# Table of density of states near the Fermi level and mean nearest-neighbour distance for films with (10-10) faces

This table collects calculated density of states near the Fermi level and mean nearest-neighbour distance for 11 films with (10-10) faces. The method throughout is PBEsol, and the program is GPAW 26.7.0.

| crystal | crystal structure | film | DOS within 0.2 eV of the Fermi level (states/eV per atom) | mean nearest-neighbour distance (Å) |
|---|---|---|---|---|
| AlCu2Sn(10-10) | – | 7 Å, Al at the surface | 0.438 | 2.476 |
| NbN(10-10) | NiAs type | 10.2 Å | 0.503 | 2.147 |
| Al5Mo(10-10) | P6_322 | 12.7 Å | 0.374 | 2.687 |
| In(10-10) | P6_3/mmc | 5.7 Å | 0.490 | 3.206 |
| InPt2Sn(10-10) | – | 7 Å, In at the surface | 0.397 | 2.676 |
| FeSe(10-10) | NiAs type | 6.4 Å | 1.235 | 2.417 |
| Pd(10-10) | P6_3/mmc | 7.1 Å | 2.361 | 2.684 |
| Ti(10-10) | hcp | 15.1 Å | 1.422 | 2.815 |
| VPtSi(10-10) | P6_3/mmc | 10.9 Å | 0.930 | 2.417 |
| MnNiTe2(10-10) | P-3m1 | 10.4 Å | 0.574 | 2.601 |
| Al2Cu(10-10) | CdI2 type | 12.3 Å | 0.347 | 2.485 |

In this table the density of states near the Fermi level and the mean nearest-neighbour distance show no clear relation to each other. Among these crystals the density of states near the Fermi level is highest for Pd(10-10) and lowest for Al2Cu(10-10), with values of 2.361 states/eV per atom and 0.347 states/eV per atom. Of the crystals listed, 3 contain aluminium. Their mean density of states near the Fermi level is 0.386 states/eV per atom, while that of the others is 0.989 states/eV per atom.